Listed here are 12 films with (100) faces that contain germanium together with their work function and surface energy, which were obtained from PBEsol calculations in GPAW.

<table>
<tr><th>crystal</th><th>crystal structure</th><th>film</th><th>work function (eV)</th><th>surface energy (J/m²)</th></tr>
<tr><td>YCo2Ge2(100)</td><td>I4/mmm</td><td>5.9 Å</td><td>4.23</td><td>2.1</td></tr>
<tr><td>CoRuSiGe(100)</td><td>P2_1</td><td>9.2 Å</td><td>4.39</td><td>2.2</td></tr>
<tr><td>HfPtGe2(100)</td><td>Pmn2_1</td><td>7.6 Å</td><td>4.43</td><td>1.6</td></tr>
<tr><td>CoCuGe2(100)</td><td>Pmn2_1</td><td>5.2 Å</td><td>4.43</td><td>1.5</td></tr>
<tr><td>WSiGe(100)</td><td>Ibam</td><td>12.0 Å</td><td>4.49</td><td>2.3</td></tr>
<tr><td>TiCoSiGe(100)</td><td>Pmn2_1</td><td>7.6 Å</td><td>4.54</td><td>1.6</td></tr>
<tr><td>PtGe2(100)</td><td>Pnnm</td><td>5.8 Å</td><td>4.60</td><td>1.7</td></tr>
<tr><td>MnFeGe2(100)</td><td>P2_1</td><td>4.6 Å</td><td>4.65</td><td>1.5</td></tr>
<tr><td>PdPtGe2(100)</td><td>Pmn2_1</td><td>7.3 Å</td><td>4.69</td><td>1.4</td></tr>
<tr><td>NbReGe4(100)</td><td>C2/m</td><td>12.4 Å</td><td>4.86</td><td>1.5</td></tr>
<tr><td>Pt2SiGe(100)</td><td>Pmma</td><td>7.3 Å</td><td>4.94</td><td>0.9</td></tr>
<tr><td>Cu2GeSe3(100)</td><td>Imm2</td><td>7.9 Å</td><td>5.07</td><td>0.4</td></tr>
</table>

- Moving to entries with a higher surface energy, one usually finds that the work function is smaller.
- An exception is PtGe2(100): its surface energy (1.7 J/m²) is higher than that of CoCuGe2(100) (1.5 J/m²), yet its work function, 4.60 eV, is larger than that of CoCuGe2(100) (4.43 eV).
- Likewise, WSiGe(100) shows the higher surface energy when compared with YCo2Ge2(100) (2.3 J/m² and 2.1 J/m², respectively), but its work function is larger (4.49 eV against 4.23 eV).
- With 5.07 eV, Cu2GeSe3(100) shows the largest work function in the table, while the smallest work function, 4.23 eV, belongs to YCo2Ge2(100).
- The 4 crystals that contain cobalt have a mean work function of 4.40 eV, compared with 4.72 eV for the rest.